Crystals that contain niobium compared by formation energies

I ran PBE calculations in GPAW for 17 crystals that contain niobium, and the table collects the resulting formation energies. Unlike the other values, the mean atomic mass comes straight from the chemical formula.

```
crystal	mean atomic mass (u)	formation energy (eV/atom)
TiNb3Ru8 (P-4m2)	95	-0.07
Ta2NbC3 (Pmc2_1)	82	-0.16
TiNb3Co8 (P-4m2)	67	-0.20
TaNbRu2 (P4/mmm)	119	-0.27
Nb3As3I2Br (Cm)	93	-0.30
TaNb3As6P2 (Cm)	81	-0.56
Nb8C5 (R-3m)	62	-0.60
TaNbC (Pm)	95	-0.61
TaNbC2 (C2/m)	74	-0.65
Nb2AsP (Pc)	73	-0.85
Nb4AsP3 (Cm)	67	-0.96
NaNbO2 (P-3m1)	37	-1.67
TaNbMo2O8 (P-1)	49	-2.05
NbAlPb2O6 (P4/mmm)	63	-2.11
KScNb2O6 (Amm2)	37	-2.56
TiNbV2O8 (Pm)	31	-2.57
BaSrHfNbO6 (F-43m)	59	-3.04
```

- I see a general tendency for the formation energy to be higher when the mean atomic mass is higher. It is a tendency, not a law.
- The tendency does not hold for TaNbC compared with TiNb3Co8. Although the mean atomic mass of TaNbC is higher (95 u against 67 u), its formation energy, −0.61 eV/atom, is lower than the −0.20 eV/atom of TiNb3Co8.
- Nearly equal mean atomic masses need not mean similar formation energies. Nb8C5 has 62 u and −0.60 eV/atom, NbAlPb2O6 has 63 u and −2.11 eV/atom.
- The highest formation energy in the table belongs to TiNb3Ru8, at −0.07 eV/atom, and the lowest to BaSrHfNbO6, at −3.04 eV/atom.